Point defects in crystals that contain gallium: maximum atomic spin moment and maximum shift of a host atom

The following table gathers 11 point defects in crystals that contain gallium, together with their maximum atomic spin moment and maximum shift of a host atom as calculated at the PBE level in the unnamed plane-wave code.

\begin{tabular}{lrrrr}
\hline
crystal & crystal structure & defect & max. spin moment of an atom (μB) & max. shift of a host atom (Å) \\
\hline
GaCuO2 & P6\_3/mmc & Cu vacancy, cell of 31 atoms & 0.13 & 0.06 \\
AlGaIn4N6 & Cm & N interstitial, cell of 37 atoms & 0.25 & 0.61 \\
AlGa5N6 & Cm & Ga vacancy (site 4 of 5), cell of 23 atoms & 0.52 & 0.23 \\
Al2Ga3InN6 & Cm & Ga vacancy (site 3 of 3), cell of 35 atoms & 0.45 & 0.31 \\
AlGaIn2N4 & P3m1 & In vacancy (site 1 of 2), cell of 31 atoms & 0.56 & 0.22 \\
Al3GaO6 & R3 & Al vacancy (site 3 of 3), cell of 69 atoms & 0.33 & 0.19 \\
Ga2In2AsPN2 & Pm & In vacancy (site 4 of 4), cell of 23 atoms & 0.30 & 0.44 \\
Y2AlGa2InN6 & P1 & Y vacancy (site 1 of 2), cell of 35 atoms & 0.54 & 0.30 \\
Ga3InO6 & R3 & In vacancy, cell of 39 atoms & 0.45 & 0.33 \\
GaInO3 & R-3 & In vacancy, cell of 39 atoms & 0.43 & 0.19 \\
Ga4Sb2AsP & Pm & P interstitial, cell of 33 atoms & 0.16 & 1.51 \\
\hline
\end{tabular}

Knowing the maximum shift of a host atom of a crystal here tells you little about its maximum atomic spin moment, since the two show no clear connection. The maximum atomic spin moment is largest for the In vacancy in AlGaIn2N4, at 0.56 μB, and smallest for the Cu vacancy in GaCuO2, at 0.13 μB. If we split the table into the 6 crystals that contain aluminium and the remaining ones, the mean maximum atomic spin moment is 0.44 μB for the first group and 0.29 μB for the second.